The table gives density of states near the Fermi level and Fermi velocity of 7 crystals of space group Immm. These are calculated values, obtained with PBEsol in Quantum ESPRESSO. Structures were not relaxed in these runs. They had been relaxed earlier with PBE. The mean atomic mass is not a calculated result. It follows from the formula.

```
crystal  DOS within 0.2 eV of the Fermi level (states/eV per atom)  mean atomic mass (u)  mean Fermi velocity (×10⁵ m/s)
TiAl2                                                          1.0                    34                           3.175
Al2Ni                                                          0.3                    38                           7.723
Al2Cu                                                          0.3                    39                          10.805
GaSb                                                           0.4                    96                          12.078
RhRu2                                                          1.1                   102                           4.722
IrRu2                                                          1.0                   131                           5.631
PtRu2                                                          0.8                   132                           4.846
```

The trend is negative. Crystals whose density of states near the Fermi level is higher usually show a lower Fermi velocity. GaSb and Al2Ni do not fit. With 0.4 states/eV per atom against 0.3 states/eV per atom, GaSb has the higher density of states near the Fermi level. Its Fermi velocity, 12.078 ×10⁵ m/s, is nonetheless higher than that of Al2Ni, 7.723 ×10⁵ m/s. Grouped by whether they contain ruthenium: mean density of states near the Fermi level is 1.0 states/eV per atom for the 3 that do and 0.5 states/eV per atom for those that do not.